Calculated with PET-OMAD-S+D3(BJ) in UPET: Debye temperature and elastic constant C11 of 9 crystals that contain tellurium.

```
crystal             elastic Debye temperature (K)  C11 (GPa)
Mg2ZnCdTe4 (P3m1)                          171.93      60.59
GaAg2BTe4 (I-4)                            190.61      83.00
Mg3TeSe2 (P6_3mc)                          198.62      61.96
Zn5CdTe3Se3 (P3m1)                         217.47      84.08
Zn2Cd2TeS3 (P3m1)                          220.46      80.94
Zn3Te2Se (P3m1)                            234.18      93.81
Zn5Te3Se2 (I-4m2)                          235.64     100.49
Zn3TeSe2 (P6_3mc)                          246.30      98.18
Zn6TeSe3S2 (P3m1)                          276.73     106.72
```

Zn6TeSe3S2 has the highest Debye temperature in the table, 276.73 K. Mg2ZnCdTe4 has the lowest, 171.93 K. Sorting by Debye temperature brings out a trend. A higher Debye temperature generally means a higher elastic constant C11. Mg3TeSe2 and GaAg2BTe4 go against this. Mg3TeSe2 has the higher Debye temperature (198.62 K against 190.61 K), yet its elastic constant C11 is lower: 61.96 GPa against 83.00 GPa. Mean Debye temperature: 234.82 K for the 6 crystals that contain selenium, 194.33 K for the others. Such calculations leave open whether all of these crystals can be made. Some of them exist only on paper.